The volume per atom and minimum direct gap shown here for 7 crystals that contain silicon were not measured but calculated, with r2SCAN as implemented in VASP.

| crystal | structure | volume per atom (Å³) | minimum direct gap (eV) |
|---|---|---|---|
| HfSiO4 | I4_1/a | 9.6 | 5.62 |
| Ti3SiO8 | C2/m | 9.8 | 1.87 |
| Si6SnC7 | R3m | 11.1 | 2.70 |
| SiGeO4 | P1 | 18.0 | 5.14 |
| SiGe4Sn | P2_1 | 24.0 | 0.24 |
| SiSnP2 | P3m1 | 26.8 | 1.40 |
| CdAg2SiTe4 | I-4 | 31.6 | 0.99 |

The largest minimum direct gap in the table was found for HfSiO4 (5.62 eV), the smallest for SiGe4Sn (0.24 eV). In most cases, a larger volume per atom was accompanied by a smaller minimum direct gap. An exception to this tendency was SiGeO4: its volume per atom was larger than that of Ti3SiO8 (18.0 Å³ against 9.8 Å³), yet its minimum direct gap was larger (5.14 eV against 1.87 eV).